Using the unnamed code with r2SCAN+rVV10, we obtained the maximum atomic spin moment and density of states near the Fermi level of 16 point defects in crystals that contain iron, listed in the table below. Before these calculations, all structures were relaxed with a different method, PBEsol.

| crystal | crystal structure | defect | max. spin moment of an atom (μB) | DOS within 0.4 eV of the Fermi level (states/eV per atom) |
|---|---|---|---|---|
| ZnFe2Ni3 | Pmmm | Zn-on-Ni antisite (next to 8 Fe and 4 Ni), cell of 36 atoms | 2.9 | 0.59 |
| FeNi3 | I4/mmm | Au-doped, cell of 32 atoms | 3.1 | 0.75 |
| ZrHfFe4 | P-6m2 | Hf vacancy, cell of 35 atoms | 2.4 | 0.60 |
| FeNi | P4/mmm | Ni vacancy, cell of 31 atoms | 2.9 | 0.60 |
| EuFe2As2 | I4/mmm | As vacancy, cell of 24 atoms | 6.7 | 1.36 |
| Fe6AuPt | P4/mmm | Fe vacancy (next to 8 Fe and 4 Pt), cell of 31 atoms | 3.0 | 0.78 |
| Fe2Si | I4/mmm | Sb-doped, cell of 27 atoms | 2.3 | 0.66 |
| FeNi2Ge | P4/mmm | 12.5% Bi | 2.7 | 0.63 |
| Fe3Sn | P6_3/mmc | Bi-doped, cell of 24 atoms | 2.7 | 0.51 |
| Ba2NbFeO6 | P4/mmm | Pb-doped, cell of 30 atoms | 3.8 | 0.11 |
| Fe2Co3Ni3 | P-4m2 | Mo-doped, cell of 32 atoms | 3.1 | 0.66 |
| FeP | Pnma | Te-doped, +4.5% biaxial strain in the (001) plane, cell of 32 atoms | 1.3 | 0.22 |
| CaFeSO | P6_3mc | Fe vacancy, cell of 31 atoms | 3.3 | 0.25 |
| FeCo2Pt | Pmmm | Co vacancy, cell of 31 atoms | 3.0 | 0.84 |
| Cr2FeO4 | spinel | Cr vacancy, cell of 27 atoms | 3.5 | 0.17 |
| FeRuBi2O6 | R3 | Pb-doped, cell of 40 atoms | 3.7 | 0.27 |

Sorting the crystals by density of states near the Fermi level gives no recognizable pattern in the maximum atomic spin moment.